### A table of density of states near the Fermi level, density and volume per atom for crystals of space group R-3m

Take 15 crystals of space group R-3m. Their density of states near the Fermi level, density and volume per atom were worked out with optB86b-vdW in VASP 6.6.1, and that is what the table shows. The mean atomic mass is just the formula worked out, not something the calculations produce.

```
crystal	mean atomic mass (u)	DOS within 0.2 eV of the Fermi level (states/eV per atom)	density (g/cm³)	volume per atom (Å³)
Sc2Te2Se	85	0.1	5.2	26.9
ZrTiC2	41	0.2	5.9	11.5
LuZrN2	74	0.2	9.8	12.5
LaZrN2	65	0.3	7.4	14.5
Hf2GaC	110	0.3	11.3	16.0
ZrTaC2	74	0.3	10.3	11.9
ZrNbC2	52	0.3	7.2	12.1
Ti2GaC	44	0.4	5.4	13.5
GaPb	138	0.5	8.9	25.9
ZrVC2	42	0.5	6.4	10.8
W3Mo2	149	0.5	15.7	15.7
RhRu	102	1.0	12.4	13.7
RuMo	99	1.0	11.2	14.6
NiRu	80	1.3	10.8	12.3
AgRu	104	1.3	11.4	15.2
```

Of all the crystals here, the volume per atom is largest for Sc2Te2Se (26.9 Å³) and smallest for ZrVC2 (10.8 Å³). The mean atomic mass and the volume per atom go the same way on the whole, in that the higher the one, the larger the other, as a rule rather than without fail. An exception is ZrTaC2: its mean atomic mass is higher than that of Ti2GaC (74 u against 44 u), yet its volume per atom is smaller (11.9 Å³ against 13.5 Å³). Comparing W3Mo2 with Sc2Te2Se gives another case that breaks the pattern, since W3Mo2 has the higher mean atomic mass, 149 u compared with 85 u, and yet its volume per atom of 15.7 Å³ is smaller than the 26.9 Å³ of Sc2Te2Se. If you split the table, the 6 crystals that contain zirconium come to a mean volume per atom of 12.2 Å³, and the rest to 17.1 Å³. Take ZrVC2 10.8 Å³, ZrNbC2 12.1 Å³, ZrTaC2 11.9 Å³: only one element changes, down its group, but the volume per atom neither climbs nor drops all the way through.